# Elastic constant C13, minimum optical phonon frequency and c-axis Drude plasma energy of crystals that contain silver

Below are elastic constant C13, minimum optical phonon frequency and c-axis Drude plasma energy for 9 crystals that contain silver. They come from calculations with PBEsol, carried out in the unnamed plane-wave code. The mean atomic masses were worked out from the formulas alone.

```
crystal           C13 (GPa)  mean atomic mass (u)  min. optical phonon at Γ (cm⁻¹)  c-axis Drude plasma energy (eV)
NiAgSn2 (P-3m1)       72.14                 101.0                            105.0                            4.793
AlNiAg (I4mm)        121.62                  64.5                            140.7                            5.885
InAg2Sn (P4/mmm)      66.02                 112.3                             57.1                            8.088
Ag2AuSn (P-3m1)       86.42                 132.9                             42.2                            7.737
AgAuPd2Sn (P3m1)      91.08                 127.3                             76.3                            5.504
AlCuAg2 (I-4m2)      107.22                  76.6                            106.0                            6.835
CuAgIrRu (P4mm)      164.15                 116.2                             96.9                            4.044
AgIr2W (P4/mmm)      188.04                 169.0                             99.9                            5.895
Ag2RhIr (P3m1)       116.72                 127.7                             56.6                            4.711
```

The highest minimum optical phonon frequency in the table belongs to AlNiAg (140.7 cm⁻¹), the lowest to Ag2AuSn (42.2 cm⁻¹). On the whole, the mean atomic mass falls as the minimum optical phonon frequency rises: where the minimum optical phonon frequency is higher, the mean atomic mass is mostly lower. For AgIr2W and InAg2Sn the order is different: AgIr2W has the higher minimum optical phonon frequency (99.9 cm⁻¹ versus 57.1 cm⁻¹), while its mean atomic mass (169.0 u) is higher than that of InAg2Sn (112.3 u). Among the 4 crystals that contain tin, the mean minimum optical phonon frequency is 70.2 cm⁻¹, compared with 100.0 cm⁻¹ for the remaining ones.